Calculated with r2SCAN in VASP 6.6.1, the outward shift of the neighbours and maximum shift of a host atom of 10 point defects in crystals that contain aluminium are collected in the table below.

```
crystal     crystal structure                                             defect  mean outward shift of neighbours (Å)  max. shift of a host atom (Å)
AlInO3                     Cm  In-on-Al antisite (4-fold site), cell of 30 atoms                                  0.24                          0.266
Sc7AlN8                  P2/m         Sc vacancy (site 2 of 5), cell of 31 atoms                                  0.12                          0.119
YScAlN3                    Cm          Y vacancy (site 2 of 2), cell of 23 atoms                                  0.07                          0.177
Al4SbAs2P                  Pm                 As-on-P antisite, cell of 32 atoms                                  0.06                          0.065
LiAl2Rh               Heusler                       Rh vacancy, cell of 31 atoms                                  0.06                          0.056
Al5GaAs6                 Pmm2  Ga-on-As antisite (site 4 of 4), cell of 24 atoms                                  0.05                          0.064
AlAs                rock salt                As-on-Al antisite, cell of 54 atoms                                  0.03                          0.033
TiAl4Cu                  Cmmm         Al vacancy (site 3 of 5), cell of 23 atoms                                 -0.02                          0.207
AlCo                CsCl type                       Co vacancy, cell of 31 atoms                                 -0.06                          0.064
Al2GaSb2As               Imm2                       Al vacancy, cell of 29 atoms                                 -0.29                          0.403
```

At the top of the outward shift of the neighbours range sits the In-on-Al antisite in AlInO3 with 0.24 Å. At the bottom is the Al vacancy in Al2GaSb2As with -0.29 Å. There is no evident trend linking outward shift of the neighbours to maximum shift of a host atom in the data below.